## Computed degree of spin polarisation near the Fermi level, net spin moment per atom and density of states near the Fermi level for a set of crystals that contain titanium

Here we compare 9 crystals that contain titanium in terms of their degree of spin polarisation near the Fermi level, net spin moment per atom and density of states near the Fermi level. The values were computed with LDA, using SIESTA. Before these calculations, all structures were relaxed with PBEsol. It should be kept in mind that the mean atomic mass follows from the formula alone and is not a computed result.

```
crystal,structure,degree of spin polarisation (%),mean atomic mass (u),net moment per atom (μB),DOS within 0.2 eV of the Fermi level (states/eV per atom)
TiCoNiRu,F-43m,44.98,66.64,0.628,1.010
TiCrN2,P4/mmm,20.54,31.97,0.575,0.490
TiMnGa2,Pmmm,14.13,60.56,0.558,0.730
TiNbCrN3,P3m1,0.62,39.13,0.364,0.438
Hf2TiCrN4,Pmm2,3.09,64.11,0.245,0.393
HfTi3CrN5,I4mm,11.36,44.41,0.237,0.368
TiMnSi2,Pmn2_1,40.76,39.74,0.213,0.612
TiNb2O6,P-3m1,65.75,36.63,0.206,0.713
TiCo3Pt3Mo,P-4m2,10.04,113.23,0.106,0.855
```

The net spin moment per atom spans a range from 0.106 μB for TiCo3Pt3Mo to 0.628 μB for TiCoNiRu. No clear connection between the net spin moment per atom and the mean atomic mass emerges from these data.